### Crystals of space group I-4: effective electron mass, effective hole mass and minimum direct gap

We calculated the effective electron mass, effective hole mass and minimum direct gap of 6 crystals of space group I-4. The method was PBEsol. The program was VASP 6.6.1. The results are collected in the table below. Keep in mind how the structures were prepared. They were relaxed earlier with PBE. The average atomic mass is given for reference. It follows from the formula of each crystal.

```
crystal     electron mass (mₑ)  hole mass (mₑ)  minimum direct gap (eV)  mean atomic mass (u)
Li2CdSiTe4                 0.6            0.42                      1.7                    83
Li2ZnSnSe4                 0.2            0.41                      1.4                    64
VBi2AsO8                   2.3            1.19                      2.4                    56
InCuGeS4                   0.2            0.48                      1.1                    54
Hf2VAlO8                   2.8            2.81                      1.8                    47
Mg2SiSnN4                  0.2            1.07                      2.3                    31
```

The minimum direct gap is largest for VBi2AsO8. Its value is 2.4 eV. The minimum direct gap is smallest for InCuGeS4. Its value is 1.1 eV. The effective hole mass and the minimum direct gap tend to move together. Where the effective hole mass is larger, the minimum direct gap is usually larger too. A few crystals may not follow this. Not every crystal follows this trend. Compare InCuGeS4 with Li2CdSiTe4. InCuGeS4 has the larger effective hole mass of the two, 0.48 mₑ against 0.42 mₑ. Yet its minimum direct gap is smaller, 1.1 eV against 1.7 eV.